### Calculated distance to the site's neighbours, maximum gap near the Fermi level and change in volume per atom for point defects in crystals that contain phosphorus

Here we list distance to the site's neighbours, maximum gap near the Fermi level and change in volume per atom for 8 point defects in crystals that contain phosphorus. The calculations used r2SCAN and were run in VASP.

\begin{tabular}{lrrrrr}
\hline
crystal & crystal structure & defect & mean distance to neighbours (Å) & max. gap near the Fermi level (eV) & change in volume (\%) \\
\hline
GaIn3P4 & P-43m & 12.5\% Te & 2.8205 & 0.8 & 5.8 \\
LiPF6 & R-3 & As-doped, cell of 32 atoms & 1.7395 & 6.8 & 2.3 \\
AlInAsP & Pm & Pb-doped, cell of 24 atoms & 2.7172 & 0.4 & 1.7 \\
AlIn3P4 & P-43m & Ge-doped, cell of 32 atoms & 2.4533 & 1.2 & 0.9 \\
B6AsP5 & Cm & 6.67\% Si & 2.0136 & 1.2 & 0.4 \\
Al3In2As3P2 & R3m & S-doped, cell of 30 atoms & 2.5011 & 0.8 & 0.0 \\
Al2AsP & Pm & 8.33\% C & 2.0036 & 1.6 & -2.2 \\
Al6P5N & P31m & C-doped, cell of 36 atoms & 1.9874 & 1.9 & -3.0 \\
\hline
\end{tabular}

- Among these crystals, the maximum gap near the Fermi level of As-doped LiPF6 is largest, at 6.8 eV. The maximum gap near the Fermi level of Pb-doped AlInAsP is smallest, at 0.4 eV.
- Sorting by distance to the site's neighbours roughly reverses the order by maximum gap near the Fermi level. Crystals with a larger distance to the site's neighbours mostly have a smaller maximum gap near the Fermi level.
- GaIn3P4 with 12.5% Te is an exception. Its distance to the site's neighbours is larger than that of Pb-doped AlInAsP (2.8205 Å against 2.7172 Å). Yet its maximum gap near the Fermi level is larger: 0.8 eV against 0.4 eV.